Calculated minimum direct gaps of crystals that contain phosphorus

Here the calculated minimum direct gaps are shown for 6 crystals that contain phosphorus. The values come from revPBE calculations carried out in Elk. The calculations start from structures that were relaxed earlier with PBE. The mean atomic mass is taken from the formula of each crystal and does not come from the calculations.

| crystal | minimum direct gap (eV) | mean atomic mass (u) |
|---|---|---|
| InP (zinc blende) | 0.55 | 73 |
| Ga3As2P (I-4m2) | 0.67 | 65 |
| GaInP2 (P-4m2) | 0.85 | 62 |
| GaP (zinc blende) | 1.68 | 50 |
| KAg2PS4 (I-42m) | 2.09 | 52 |
| KNa2PS4 (I-42m) | 2.73 | 31 |

Across most of the table, the crystals with a higher mean atomic mass are the ones with a smaller minimum direct gap. This does not hold for KAg2PS4 and GaP. Although KAg2PS4 has the higher mean atomic mass of the two (52 u against 50 u), its minimum direct gap is larger, at 2.09 eV against 1.68 eV. At 2.73 eV, the minimum direct gap of KNa2PS4 is the largest in this set, while InP has the smallest minimum direct gap, 0.55 eV.